**Calculated density of states near the Fermi level and work function of films with (100) faces that contain silicon**

The density of states near the Fermi level and work function reported here for 19 films with (100) faces that contain silicon are calculated values. I obtained them with r2SCAN, as implemented in VASP, and list them in the table. Before these calculations, I had relaxed all structures with PBE.

| crystal | crystal structure | film | DOS within 0.2 eV of the Fermi level (states/eV per atom) | work function (eV) |
|---|---|---|---|---|
| Co2SiGe(100) | C2/m | 17.3 Å | 0.550 | 4.498 |
| YNi2Si2(100) | I4/mmm | 4.0 Å | 0.727 | 4.335 |
| CoNiSi4(100) | Pmmn | 7.6 Å | 0.390 | 5.087 |
| NiIrSi2(100) | Pmn2_1 | 3.5 Å | 0.680 | 4.627 |
| Zr3Si2(100) | P4/mbm | 3.6 Å | 1.106 | 3.632 |
| TiIrSi2(100) | Pmn2_1 | 7.9 Å | 0.531 | 4.761 |
| Si3GeC2(100) | Imm2 | 4.9 Å | 0.482 | 5.325 |
| CoPdSi2(100) | P2_1 | 13.9 Å | 0.465 | 4.708 |
| TiTaSiGe(100) | Pmmn | 7.2 Å | 0.460 | 4.024 |
| WSiGe(100) | Cmmm | 9.3 Å | 0.509 | 4.436 |
| CoNiIrSi6(100) | I4mm | 5.8 Å | 0.351 | 4.985 |
| Ni2Si(100) | Pnma | 7.5 Å | 0.613 | 4.714 |
| Pd4Si3Ge(100) | – | 11 Å, Ge at the surface | 0.463 | 4.798 |
| LaSi(100) | Cmcm | 9.2 Å | 0.789 | 3.308 |
| HfTiSi2Ge2(100) | C2 | 4.4 Å | 0.586 | 4.318 |
| TiMoSi2(100) | Pmn2_1 | 4.0 Å | 0.768 | 4.433 |
| Co3Ni2Si10(100) | C2/m | 11.0 Å | 0.346 | 4.992 |
| TiPtSiGe(100) | Pmn2_1 | 5.5 Å | 0.714 | 4.445 |
| TaNiSi2(100) | Pmn2_1 | 4.1 Å | 0.528 | 4.413 |

I find the largest work function for Si3GeC2(100) (5.325 eV) and the smallest work function for LaSi(100) (3.308 eV). As a rule, though not without exception, a crystal with a larger work function has a lower density of states near the Fermi level here. An exception is Ni2Si(100): its work function of 4.714 eV is larger than that of TiTaSiGe(100) (4.024 eV), but its density of states near the Fermi level is higher, 0.613 states/eV per atom compared with 0.460 states/eV per atom. The comparison of NiIrSi2(100) with TaNiSi2(100) runs against the tendency too: the work function is larger for NiIrSi2(100) (4.627 eV) than for TaNiSi2(100) (4.413 eV), but the density of states near the Fermi level of NiIrSi2(100) (0.680 states/eV per atom) is higher than the 0.528 states/eV per atom I calculate for TaNiSi2(100). Of the crystals in the table, 5 contain cobalt. Their work function averages 4.854 eV, against 4.398 eV for all others.